VASP calculations with PBEsol supplied the effective hole mass and minimum direct gap of the 17 crystals of four elements tabulated below. Structural relaxation preceded these calculations and was done with PBE. Mean atomic masses in the table come directly from the formulas, not from the calculations.

| crystal | mean atomic mass (u) | hole mass (mₑ) | minimum direct gap (eV) |
|---|---|---|---|
| HfZn2SnO6 (R3) | 52.4 | 2.91 | 2.427 |
| LaAl2BiO6 (R3) | 49.8 | 2.44 | 3.241 |
| Li2WSnO6 (R3) | 41.2 | 2.32 | 2.784 |
| YScTa2O8 (C2) | 52.0 | 1.98 | 3.873 |
| Mg2GeSnO6 (R3) | 33.6 | 1.89 | 3.035 |
| HfGeSn2O8 (Imm2) | 51.4 | 1.57 | 1.376 |
| Y2ZrHgO6 (P2_1/c) | 56.6 | 1.54 | 2.375 |
| Y2ZrCdO6 (P2_1/c) | 47.7 | 1.31 | 1.917 |
| SrCuBiO3 (Cmcm) | 68.0 | 1.29 | 1.350 |
| SrCuBiSe3 (Cmcm) | 99.5 | 1.27 | 1.129 |
| Li3PSe2S2 (Fmm2) | 34.2 | 1.15 | 2.183 |
| La2ZrPbO6 (R-3) | 67.2 | 0.91 | 2.680 |
| Ca2TaBiO6 (I4/m) | 56.6 | 0.48 | 2.456 |
| MgZn2CdO4 (P-42m) | 41.4 | 0.44 | 0.720 |
| Cs2Au2Br5F (Fmm2) | 107.8 | 0.36 | 1.049 |
| Cs2RbPb3I9 (P-3m1) | 141.0 | 0.15 | 1.403 |
| MgSnPb4Te6 (P-3m1) | 144.8 | 0.12 | 0.583 |

Crystals with a larger effective hole mass tend to have a larger minimum direct gap as well. Compared with La2ZrPbO6, HfGeSn2O8 has a larger effective hole mass, 1.57 mₑ against 0.91 mₑ. Even so, its minimum direct gap of 1.376 eV is smaller than that of La2ZrPbO6, 2.680 eV.